**Crystals of the Cu3Au type that contain palladium: lattice parameter a, formation energy and density**

Calculations with LDA in SIESTA 5.4.2 give the lattice parameter a, formation energy and density of 8 crystals of the Cu3Au type that contain palladium, collected in the table below.

```
crystal  a (Å)  formation energy (eV/atom)  density (g/cm³)
Ni3Pd    3.537                        0.06           10.603
Ag3Pd    3.964                       −0.05           11.467
NiPd3    3.755                        0.05           11.856
AgPd3    3.874                       −0.01           12.197
Pd3Ir    3.820                        0.13           15.233
Au3Pd    4.002                       −0.07           18.067
PdPt3    3.878                       −0.03           19.701
PdIr3    3.818                        0.18           20.387
```

Looking at formation energy alone, PdIr3 leads with 0.18 eV/atom, and Au3Pd trails with −0.07 eV/atom. By and large, the higher the formation energy, the smaller the lattice parameter a. The tendency has exceptions, among them Pd3Ir and NiPd3. Although the formation energy of Pd3Ir is higher, at 0.13 eV/atom against 0.05 eV/atom, its lattice parameter a is larger: 3.820 Å against 3.755 Å. Likewise, the formation energy of PdIr3 is higher than that of Ni3Pd, 0.18 eV/atom compared with 0.06 eV/atom, and still its lattice parameter a is larger: 3.818 Å for PdIr3, 3.537 Å for Ni3Pd.